### Calculated mean nearest-neighbour distance, band gap and electron affinity for films with (100) faces

I ran 12 films with (100) faces through VASP at the PBEsol level. The table gives their mean nearest-neighbour distance, band gap and electron affinity.

```
crystal          crystal structure                     film  mean nearest-neighbour distance (Å)  band gap (eV)  electron affinity (eV)
HfSiO4(100)                 P4/nbm                   10.1 Å                                 1.75          3.933                    3.60
Sr2ZrHfO6(100)                I4/m                   11.5 Å                                 2.11          3.893                    2.13
LaTaSi2O8(100)               I-4m2                   10.3 Å                                 1.73          3.031                    3.98
Cs2SnBrCl5(100)               I4mm                   14.8 Å                                 2.72          2.340                    4.66
Ga2O3(100)                       –  12 Å, Ga at the surface                                 1.87          2.195                    4.88
Mg3TeSeS(100)                 Imm2                    8.5 Å                                 2.51          2.145                    3.45
CsInSe3(100)                P2_1/c                    8.0 Å                                 2.72          1.766                    2.94
MgPbO2(100)                 P4/nmm                    6.0 Å                                 2.12          1.547                    3.14
ZnSiO3(100)                   C2/m                   17.6 Å                                 1.80          1.474                    4.84
PbO2(100)                   rutile                   12.5 Å                                 2.16          0.277                    7.40
IrSbTe(100)                 Pca2_1                   16.0 Å                                 2.60          0.224                    4.62
Sr4MgZnN4(100)                Cmmm                    5.4 Å                                 2.15          0.216                    2.72
```

The largest electron affinity in the table belongs to PbO2(100) (7.40 eV). The smallest belongs to Sr2ZrHfO6(100) (2.13 eV). In this set, band gap and electron affinity look unrelated. Compare Cs2SnBrCl5(100) and IrSbTe(100). Their electron affinities are close, 4.66 eV and 4.62 eV. Their band gaps, 2.340 eV and 0.224 eV, are clearly apart.